## Distance to the site's neighbours, density of states near the Fermi level and change in volume per atom of point defects in crystals that contain sulfur

The following table contains calculated distance to the site's neighbours, density of states near the Fermi level and change in volume per atom for 10 point defects in crystals that contain sulfur. The calculations used r2SCAN as implemented in VASP.

```
crystal    crystal structure                                             defect  mean distance to neighbours (Å)  DOS within 0.4 eV of the Fermi level (states/eV per atom)  change in volume (%)
Co3S4                  Fd-3m                                            6.25% P                           2.2133                                                      0.660                −0.090
Co2NiS4               spinel                                            12.5% P                           2.2343                                                      0.557                −0.201
PaSO            half-Heusler                          N-doped, cell of 24 atoms                           2.2447                                                      1.247                −1.693
NiS                NiAs type  16.7% P, −1.5% biaxial strain in the (0001) plane                           2.2507                                                      0.606                −0.151
TaBiSN2                P-6m2                                             25% Pb                           2.3967                                                      0.219                 0.769
Hg2TeS                   R3m                          P-doped, cell of 28 atoms                           2.4758                                                      0.215                −0.802
AlMo4S8                F-43m                         Br-doped, cell of 26 atoms                           2.4868                                                      0.278                 0.733
ReMoTe2S2               Imm2                         In-doped, cell of 24 atoms                           2.6620                                                      0.380                 6.067
Pd4Se3S5                  R3                                              10% I                           2.6810                                                      0.563                 2.825
GaCuS2                  R-3m                         Hg-doped, cell of 28 atoms                           2.7090                                                      0.354                 2.259
```

Where the change in volume per atom is larger, the distance to the site's neighbours is mostly larger too. Co3S4 with 6.25% P departs from this tendency: its change in volume per atom is larger than that of P-doped Hg2TeS (−0.090 % against −0.802 %), yet its distance to the site's neighbours is smaller (2.2133 Å against 2.4758 Å). In addition, In-doped ReMoTe2S2 has a larger change in volume per atom than Hg-doped GaCuS2 (6.067 % and 2.259 %, respectively) but a smaller distance to the site's neighbours (2.6620 Å and 2.7090 Å, respectively), which constitutes a further exception. The distance to the site's neighbours ranges from 2.2133 Å for Co3S4 with 6.25% P to 2.7090 Å for Hg-doped GaCuS2.